The following table lists 8 crystals of space group P4/mmm together with their minimum optical phonon frequency, mean nearest-neighbour distance and maximum zone-centre phonon frequency without LO shift, values that were obtained from r2SCAN calculations carried out in VASP.

```
crystal	min. optical phonon at Γ (cm⁻¹)	mean nearest-neighbour distance (Å)	max. phonon at Γ, no LO shift (cm⁻¹)
NiRu	183.5	2.5704	234.95
HfNbCN	171.3	2.2342	568.36
YSc5N6	121.1	2.2325	669.63
TeSe3	63.1	2.8899	159.62
Pb4Se3S	-44.4	3.0390	175.04
Sc5GaN6	-112.5	2.1924	732.68
HfMoN2	-144.3	2.2054	485.58
TiPbTeO2	-440.1	2.3606	345.81
```

Of all the crystals listed, Pb4Se3S shows the largest mean nearest-neighbour distance (3.0390 Å), while the smallest mean nearest-neighbour distance belongs to Sc5GaN6 (2.1924 Å). Looking across the table, the mean nearest-neighbour distance is mostly smaller where the maximum zone-centre phonon frequency without LO shift is higher, even if this does not hold for every pair of crystals. An exception can be seen in HfNbCN compared with HfMoN2, since HfNbCN has a higher maximum zone-centre phonon frequency without LO shift (568.36 cm⁻¹ as opposed to 485.58 cm⁻¹) but a larger mean nearest-neighbour distance (2.2342 Å as opposed to 2.2054 Å). Negative values in the phonon table should be read as imaginary frequencies. Wherever they occur, the structure cannot be regarded as stable in this form.